For 11 crystals that contain strontium we calculated the minimum direct gaps with GLLB-SC in GPAW, and the table collects those values. Before these calculations, the crystal structures had already been relaxed with PBE. The mean atomic mass isn't something we calculated. It follows directly from the formula.

| crystal | structure | minimum direct gap (eV) | mean atomic mass (u) |
|---|---|---|---|
| BaSrTi2O6 | Fm-3m | 3.75 | 41.7 |
| SrTi2PbO6 | P4/mmm | 3.79 | 48.7 |
| SrH2 | fluorite | 5.03 | 29.9 |
| Sr2MgWO6 | I4/m | 5.08 | 47.9 |
| SrS | rock salt | 5.45 | 59.8 |
| Sr2SI2 | Ibam | 6.00 | 92.2 |
| Sr2SBr2 | Ibam | 6.15 | 73.4 |
| SrI2 | Pnma | 6.62 | 113.8 |
| Sr2SCl2 | Ibam | 6.62 | 55.6 |
| Ba2SrZr2SnO9 | P3m1 | 7.18 | 53.8 |
| CsSrBr3 | P1 | 8.21 | 92.0 |

The minimum direct gap spans from 3.75 eV for BaSrTi2O6 up to 8.21 eV for CsSrBr3. If you sort by minimum direct gap, you'll see that the mean atomic mass mostly goes up along with it, so a larger minimum direct gap tends to come with a higher mean atomic mass. If you compare Ba2SrZr2SnO9 with Sr2SI2, it goes against the trend. Ba2SrZr2SnO9 has the larger minimum direct gap (7.18 eV against 6.00 eV), and still its mean atomic mass (53.8 u) is lower than that of Sr2SI2 (92.2 u). For the minimum direct gap, the 4 crystals that contain oxygen give a mean of 4.95 eV, and all the others a mean of 6.30 eV.